The table below gives the surface energy and mean nearest-neighbour distance of 20 films with (0001) faces, all calculated with PET-OMat-S in UPET 0.3.1.

| crystal | crystal structure | film | surface energy (J/m²) | mean nearest-neighbour distance (Å) |
|---|---|---|---|---|
| Sc3Cd(0001) | P6_3/mmc | 15.6 Å | 1.099 | 3.1228 |
| Hf(0001) | hcp | 17.7 Å | 1.840 | 3.1069 |
| Li(0001) | hcp | 10.0 Å | 0.451 | 2.9612 |
| HfTi3(0001) | P6_3/mmc | 7.0 Å | 1.719 | 2.8566 |
| Pd2Pt7(0001) | P-31m | 20.3 Å | 1.383 | 2.7810 |
| Ti(0001) | P6/mmm | 12.1 Å | 1.763 | 2.6680 |
| TiPd3(0001) | P6_3/mmc | 11.3 Å | 1.459 | 2.6583 |
| In3Ni2(0001) | P-3m1 | 5.3 Å | 0.858 | 2.6574 |
| Ru(0001) | hcp | 10.7 Å | 2.455 | 2.6020 |
| NbSi2(0001) | P6_422 | 6.6 Å | 1.877 | 2.5679 |
| TiGe(0001) | P6_3/mmc | 7.6 Å | 1.143 | 2.5201 |
| FeRu3(0001) | P6_3/mmc | 8.3 Å | 2.360 | 2.5073 |
| In2S3(0001) | R-3c | 5.9 Å | 0.224 | 2.4767 |
| Ti3Se4(0001) | P6_3/m | 7.1 Å | 0.669 | 2.4755 |
| Al3Ni2(0001) | P-3m1 | 14.8 Å | 1.670 | 2.4286 |
| Mn3Fe4(0001) | R-3m | 5.6 Å | 2.423 | 2.2953 |
| Ni3S2(0001) | R32 | 4.7 Å | 1.156 | 2.1955 |
| In2O3(0001) | R-3c | 9.7 Å | 1.045 | 2.1043 |
| TiZnO3(0001) | R-3 | 9.2 Å | 0.506 | 1.9016 |
| TiNiO3(0001) | R-3 | 13.8 Å | 1.760 | 1.8819 |

- Sorting by mean nearest-neighbour distance does not sort the surface energy in any recognizable way.
- FeRu3(0001) and In2S3(0001) show that a similar mean nearest-neighbour distance need not mean a similar surface energy: 2.5073 Å and 2.4767 Å, but 2.360 J/m² and 0.224 J/m².
- Sc3Cd(0001) has the largest mean nearest-neighbour distance in the table (3.1228 Å). The smallest mean nearest-neighbour distance belongs to TiNiO3(0001) (1.8819 Å).